Computed reflectance at 589 nm and extinction coefficient at 589 nm of crystals that contain magnesium

The table lists the reflectance at 589 nm and extinction coefficient at 589 nm of 6 crystals that contain magnesium, which we calculate with r2SCAN (shifted to the r2SCANh gap) in VASP.

```
crystal,reflectance at 589 nm (%),extinction coefficient at 589 nm
Mg2AsP7 (P1),29.8,0.1
MgP4 (P2_1/c),29.0,0.1
MgAs4 (P2_1/c),35.6,0.4
MgPbP2 (I-42d),40.6,0.9
MgAs2P2 (P2_1/c),32.1,0.2
MgAs3P (Pc),34.2,0.3
```

Crystals with a higher extinction coefficient at 589 nm mostly have a higher reflectance at 589 nm as well. The table places MgPbP2 at the top in reflectance at 589 nm, with 40.6 %, and MgP4 at the bottom, with 29.0 %.